The table lists the formation energy, density and mean nearest-neighbour distance of 8 crystals of three elements. The values were calculated with vdW-DF-C09 in SIESTA. The mean atomic mass depends only on the formula. The calculations do not affect it.

```
crystal	structure	formation energy (eV/atom)	density (g/cm³)	mean atomic mass (u)	mean nearest-neighbour distance (Å)
GaBP2	R3m	-0.16	3.69	36	2.0870
PSeS	C2/m	-0.10	3.74	47	2.2652
LuAlO3	R3c	-3.56	8.29	50	1.9443
LuVS4	I4_1/amd	-1.37	4.35	59	2.2294
TaWO4	P-6m2	-2.35	10.17	71	2.0567
BaPbO3	cubic perovskite	-2.00	8.05	79	2.3428
LaNi2Ge2	I4/mmm	-0.69	7.82	80	2.5466
W2SeS3	P3m1	-1.02	8.41	90	2.4516
```

The lowest density is found for GaBP2, with 3.69 g/cm³. The highest is found for TaWO4, with 10.17 g/cm³. Crystals with a higher formation energy mostly have a lower density. W2SeS3 goes against this tendency when set beside BaPbO3. Its formation energy is higher (-1.02 eV/atom against -2.00 eV/atom). Its density is higher (8.41 g/cm³ against 8.05 g/cm³). The table holds 3 crystals that contain oxygen. The mean density is 8.84 g/cm³ for these and 5.60 g/cm³ for the rest.